### Table of band gap, density and volume per atom for crystals that contain gallium

The following table covers 16 crystals that contain gallium. The band gap, density and volume per atom given there were calculated in GPAW with PBE+D3.

| crystal | structure | band gap (eV) | density (g/cm³) | volume per atom (Å³) |
|---|---|---|---|---|
| AlGa2P3 | P3m1 | 1.645 | 3.447 | 20.8 |
| AlGaInP3 | P3m1 | 0.809 | 3.769 | 22.4 |
| AlGa2InP4 | P-4m2 | 1.366 | 3.825 | 22.0 |
| Ga6AsP5 | P3m1 | 1.003 | 4.205 | 21.3 |
| Ga3InP4 | P-43m | 1.130 | 4.210 | 22.1 |
| GaIn3P4 | P-4m2 | 0.700 | 4.563 | 24.5 |
| AlGaIn2As2P2 | Pmm2 | 0.627 | 4.569 | 24.4 |
| Ga2AsP | P-4m2 | 0.899 | 4.596 | 22.2 |
| Li3AlGa2O6 | C2/m | 1.444 | 4.738 | 8.3 |
| AlGaInAs3 | P3m1 | 0.000 | 4.815 | 25.1 |
| AlGaInSb3 | P3m1 | 0.000 | 5.100 | 31.3 |
| GaInAs2 | Cm | 0.000 | 5.340 | 26.0 |
| GaIn3As4 | P-43m | 0.000 | 5.417 | 27.4 |
| GaInSbAs | P3m1 | 0.000 | 5.454 | 29.0 |
| Ga2AsN | P-4m2 | 0.000 | 5.560 | 17.1 |
| Ga4AsN3 | P-43m | 0.000 | 5.691 | 14.4 |

The density is 4.738 g/cm³ for Li3AlGa2O6 and 4.815 g/cm³ for AlGaInAs3, practically the same. The band gap, by contrast, is 1.444 eV and 0.000 eV respectively. Crystals with a higher density tend, on the whole, to have a smaller band gap. For Li3AlGa2O6 and AlGaInP3 the tendency is reversed. The density is 4.738 g/cm³ for Li3AlGa2O6 and 3.769 g/cm³ for AlGaInP3, while the band gap is 1.444 eV and 0.809 eV, so that the band gap of Li3AlGa2O6 is larger despite its higher density.

Whether each of these crystals can be made is not something these calculations reveal, and a number of them exist only on paper.